Listed below are 11 films that contain oxygen, each with its minimum direct gap and ionisation energy as calculated with HSEsol in the unnamed plane-wave code. The crystal structures had been relaxed with r2SCAN before these calculations.

```
crystal            crystal structure    film  minimum direct gap (eV)  ionisation energy (eV)
MgTiO3(0001)                     R-3   9.2 Å                     5.38                   6.835
ThSiO4(110)                 I4_1/amd   5.0 Å                     5.31                   7.900
TiZnO3(0001)                     R-3   9.2 Å                     4.96                   7.459
LiNbO3(001)                     C2/c   4.9 Å                     4.61                   7.371
NaIO4(001)                    I4_1/a  11.4 Å                     4.02                   9.586
Mg3Zn2CdO6(10-10)               P31m  14.9 Å                     3.13                   6.863
TaVO5(010)                    P2_1/m   9.3 Å                     2.70                   7.451
MgZnO2(010)                     C2/m   7.5 Å                     2.42                   5.643
CdO(001)                    P4_2/mnm   7.2 Å                     1.77                   6.596
Cs2O(11-20)                     R-3m  10.3 Å                     1.76                   2.776
MgZn4O5(100)                    C2/m   4.3 Å                     1.14                   5.838
```

Between MgZn4O5(100) and MgTiO3(0001) lies the full spread in minimum direct gap, from 1.14 eV to 5.38 eV. Broadly, the minimum direct gap and the ionisation energy move in the same direction: the larger the one, the higher the other, with some exceptions. One exception is MgTiO3(0001): its minimum direct gap is larger than that of NaIO4(001) (5.38 eV against 4.02 eV), yet its ionisation energy, 6.835 eV, is lower than that of NaIO4(001), 9.586 eV. Similar in minimum direct gap (1.77 eV and 1.76 eV), the crystals CdO(001) and Cs2O(11-20) nonetheless differ markedly in ionisation energy, at 6.596 eV and 2.776 eV.